The table lists the density and density of states near the Fermi level of 9 crystals that contain iridium. All values come from calculations with PBEsol in VASP 6.6.1.

```
crystal     structure  density (g/cm³)  DOS within 0.2 eV of the Fermi level (states/eV per atom)
Ni2Ir7          P-31m            20.13                                                        1.3
CoIrGe       P6_3/mmc            14.21                                                        0.7
Dy2NiIr       Heusler            12.87                                                        4.3
Cu5Ir            R-3m            10.98                                                        0.6
NiPdIr2Si4         Pm            10.00                                                        0.3
LaIrP          I4_1md             9.98                                                        0.6
VIrSi2         Pmc2_1             9.38                                                        0.5
Sc2ZnIr       Heusler             8.51                                                        0.6
Ni3IrSi4           Pm             7.98                                                        0.3
```

In most pairs of crystals, the one with the higher density of states near the Fermi level also has the higher density. Against the trend, the density of Sc2ZnIr is lower than that of NiPdIr2Si4, 8.51 g/cm³ against 10.00 g/cm³, although its density of states near the Fermi level is higher, 0.6 states/eV per atom against 0.3 states/eV per atom. The mean density is 9.12 g/cm³ for the 3 crystals that contain silicon and 12.78 g/cm³ for all other entries.